Computed values of density of states near the Fermi level and Fermi velocity, crystals that contain silver

For 11 crystals that contain silver, we calculated the density of states near the Fermi level and Fermi velocity with r2SCAN+rVV10, using VASP 6.6.1. The results are collected in the following table. The structures used here come from an earlier relaxation with PBE. The column with the mean atomic mass needs no calculation, since the formula alone determines it.

| crystal | DOS within 0.2 eV of the Fermi level (states/eV per atom) | mean Fermi velocity (×10⁵ m/s) | mean atomic mass (u) |
|---|---|---|---|
| Cu2AgSn (Heusler) | 0.213 | 12.7 | 88 |
| CoAg2Sb (Heusler) | 0.248 | 5.5 | 99 |
| InCuAg (P3m1) | 0.255 | 11.5 | 95 |
| Li2AgSn (F-43m) | 0.265 | 10.2 | 60 |
| LiMg2Ag (Heusler) | 0.323 | 11.0 | 41 |
| NiAgSn2 (P-3m1) | 0.413 | 8.0 | 101 |
| AlNiCuAg (F-43m) | 0.422 | 8.2 | 64 |
| YAg3 (Fm-3m) | 0.580 | 6.3 | 103 |
| ScAg (CsCl type) | 0.731 | 5.2 | 76 |
| FeAg3 (Cu3Au type) | 1.169 | 3.0 | 95 |
| AgRu3 (Immm) | 1.183 | 2.9 | 103 |

The density of states near the Fermi level is highest for AgRu3 (1.183 states/eV per atom) and lowest for Cu2AgSn (0.213 states/eV per atom). Crystals with a higher density of states near the Fermi level mostly have a lower Fermi velocity. An exception: LiMg2Ag has a density of states near the Fermi level of 0.323 states/eV per atom and CoAg2Sb one of 0.248 states/eV per atom, so the density of states near the Fermi level of LiMg2Ag is higher. Even so, the Fermi velocity of LiMg2Ag (11.0 ×10⁵ m/s) is higher than that of CoAg2Sb (5.5 ×10⁵ m/s). If you take only the 3 crystals that contain copper, the mean density of states near the Fermi level is 0.297 states/eV per atom, compared with 0.614 states/eV per atom for the rest.